Table of minimum direct gaps for crystals of space group R3m

In this round I calculated minimum direct gaps for 10 crystals of space group R3m using SIESTA 5.4.2 with PBEsol, and I list the values here. I did not relax the structures in this step. They come from an earlier relaxation with r2SCAN. Unlike the other columns, the mean atomic mass needs no calculation beyond the formula.

```
crystal     minimum direct gap (eV)  mean atomic mass (u)
Cs2ZrI3Br3                     1.95                108.61
Cs4CdAsP                       0.95                107.14
Mg4PbTe4Se                     1.63                 89.38
Cd5SeS4                        0.80                 76.93
Zn7Se3S4                       1.60                 58.77
AlGa3P4                        1.76                 45.01
InAlN2                         0.95                 42.45
Sc3AlInN5                      1.56                 34.67
Sc4Al3N7                       1.31                 25.63
Ti2Si3C5                       1.04                 24.00
```

As far as these results go, there is no clear link between mean atomic mass and minimum direct gap. Although Cs2ZrI3Br3 (108.61 u) and Cs4CdAsP (107.14 u) are nearly equal in mean atomic mass, they differ clearly in minimum direct gap, with 1.95 eV and 0.95 eV respectively. Of the crystals in the table, Cs2ZrI3Br3 has the largest minimum direct gap (1.95 eV) and Cd5SeS4 the smallest minimum direct gap (0.80 eV). Whether all of these crystals can actually be made is not shown by calculations like these, and some of them exist only on paper.